**Films with (001) faces that contain nitrogen: surface energy and mean nearest-neighbour distance**

The table below lists surface energy and mean nearest-neighbour distance for 12 films with (001) faces that contain nitrogen, all calculated with SevenNet-l3i5 in SevenNet.

```
crystal        crystal structure    film  surface energy (J/m²)  mean nearest-neighbour distance (Å)
Sb3N5(001)                  Cmcm   5.2 Å                    1.5                                2.043
YN(001)                rock salt  14.7 Å                    0.9                                2.398
Zr2HfCN2(001)               Immm  14.7 Å                    1.7                                2.247
Hf2NbN3(001)                Immm  14.2 Å                    2.2                                2.216
LuN(001)               rock salt  11.8 Å                    1.1                                2.333
Zr2HfN3(001)                Immm   4.9 Å                    2.3                                2.198
Sr2NF(001)                 Fd-3m   7.9 Å                    0.4                                2.580
InN(001)               rock salt  16.3 Å                    0.6                                2.327
GdN(001)               rock salt  10.0 Å                    0.8                                2.378
TiN(001)               rock salt  10.5 Å                    1.7                                2.085
YIn2N3(001)                 Immm  10.0 Å                    1.6                                2.278
Ti2NbCN2(001)               Immm   4.6 Å                    2.2                                2.099
```

- In most cases the crystal with the higher surface energy has the smaller mean nearest-neighbour distance.
- Hf2NbN3(001) and Sb3N5(001) don't fit this. The surface energy of Hf2NbN3(001) is higher (2.2 J/m² vs. 1.5 J/m²), but its mean nearest-neighbour distance of 2.216 Å is larger than the 2.043 Å of Sb3N5(001).
- The surface energy of Zr2HfN3(001) is highest in the table at 2.3 J/m², while that of Sr2NF(001) is lowest at 0.4 J/m².
- If we group the 3 crystals that contain hafnium on their own, their surface energy averages 2.1 J/m². The others average 1.2 J/m².